Minimum direct gap, maximum zone-centre phonon frequency without LO shift and refractive index for a set of crystals of three elements

The table below lists the minimum direct gap, maximum zone-centre phonon frequency without LO shift and refractive index of 16 crystals of three elements, as calculated with PBE+D3(BJ) in the unnamed plane-wave code.

| crystal | minimum direct gap (eV) | max. phonon at Γ, no LO shift (cm⁻¹) | long-wavelength refractive index |
|---|---|---|---|
| BaSnF4 (P4/nmm) | 3.59 | 437 | 1.78 |
| CaCdBr4 (P2/m) | 3.02 | 224 | 1.92 |
| LiAsBr4 (C2/m) | 2.19 | 288 | 2.32 |
| BiSI (Pnma) | 1.77 | 281 | 3.23 |
| CdH2O2 (P-3m1) | 2.06 | 3666 | 1.88 |
| ZrHfI8 (P2) | 1.87 | 219 | 2.34 |
| WMoS4 (P-3m1) | 1.53 | 468 | 3.49 |
| AlCuO2 (R-3m) | 2.58 | 750 | 2.38 |
| WMo3S8 (Pmm2) | 1.42 | 467 | 3.53 |
| LiHO (P4/nmm) | 4.36 | 3755 | 1.53 |
| WSeS (P6_3mc) | 1.72 | 416 | 3.53 |
| Au2IBr (I4_1md) | 1.94 | 221 | 2.39 |
| WMo3S8 (Cm) | 1.52 | 468 | 3.57 |
| AlCuS2 (R-3m) | 2.04 | 487 | 2.65 |
| LiAsI4 (C2/m) | 1.48 | 258 | 2.76 |
| ZrHf2S6 (P-3m1) | 1.44 | 347 | 3.07 |

- Of the crystals listed, LiHO has the highest maximum zone-centre phonon frequency without LO shift, at 3755 cm⁻¹, and ZrHfI8 the lowest, at 219 cm⁻¹.
- Within this table, the minimum direct gap gives no clear indication of the maximum zone-centre phonon frequency without LO shift.
- For the 3 crystals that contain oxygen, the mean maximum zone-centre phonon frequency without LO shift is 2724 cm⁻¹. For the remaining crystals it is 352 cm⁻¹.